## Crystals that contain cobalt: formation energy, maximum zone-centre phonon frequency without LO shift, transverse speed of sound and Poisson's ratio

Calculations with SevenNet-0, performed in SevenNet, provide the formation energy, maximum zone-centre phonon frequency without LO shift, transverse speed of sound and Poisson's ratio of the 7 crystals that contain cobalt gathered in the following table.

```
crystal            formation energy (eV/atom)  max. phonon at Γ, no LO shift (cm⁻¹)  transverse speed of sound (km/s)  Poisson's ratio
Al2Co5 (R-3m)                         -0.2684                                   405                               2.7           0.3844
Hf2Co12P7 (P-6)                       -0.8137                                   402                               2.6           0.3781
Co13Rh3 (Cmm2)                         0.0047                                   284                               2.5           0.3708
Fe3Co2Pt (P4/mmm)                     -0.0920                                   270                               2.3           0.3154
Co3Pd (Imm2)                           0.0670                                   257                               2.4           0.3450
In2Co (I4/mcm)                        -0.0126                                   213                               1.5           0.3568
FeCoPd2 (Pmmm)                         0.0324                                   191                               2.0           0.3495
```

Among these crystals, Al2Co5 has the highest transverse speed of sound, at 2.7 km/s, while In2Co has the lowest, at 1.5 km/s. In most cases, a crystal with a higher transverse speed of sound than another also has a higher maximum zone-centre phonon frequency without LO shift. Among the departures from this tendency is Co3Pd. Its transverse speed of sound of 2.4 km/s exceeds the 2.3 km/s of Fe3Co2Pt, whereas its maximum zone-centre phonon frequency without LO shift (257 cm⁻¹) is lower than the 270 cm⁻¹ found for Fe3Co2Pt.